### Summary of net spin moments per atom for crystals that contain iron

Calculations with r2SCAN in VASP 6.6.1 gave the net spin moments per atom listed here for 12 crystals that contain iron. Structural relaxation had been done separately, with PBE+U. The mean atomic mass was not a calculated result but followed from the formula.

| crystal | mean atomic mass (u) | net moment per atom (μB) |
|---|---|---|
| K2FeP2O7 (P-42_1m) | 25.7 | 0.000 |
| Na5FeGe2O8 (C2) | 27.8 | 0.312 |
| Ca2VFeO6 (C2/m) | 28.3 | 0.000 |
| LiV4Fe3O12 (R-3) | 28.5 | 0.755 |
| NaFe5O8 (R-3m) | 30.7 | 0.357 |
| ScMn5Fe2O12 (C2/m) | 31.2 | 1.485 |
| Cr3Fe3O8 (Cm) | 32.3 | 0.133 |
| Sr2YFe3O8 (P4/mmm) | 40.0 | 0.000 |
| SrFeAgF6 (P-31c) | 40.6 | 0.555 |
| TlFeNiF6 (C2/c) | 48.1 | 0.000 |
| VFe3Ag4O8 (P1) | 48.6 | 0.186 |
| Sr3FeSbO6 (R-3c) | 48.8 | 0.423 |

NaFe5O8 and ScMn5Fe2O12 had nearly the same mean atomic mass, 30.7 u and 31.2 u, but clearly different net spin moment per atom: 0.357 μB against 1.485 μB. No clear relation between mean atomic mass and net spin moment per atom showed up in this table.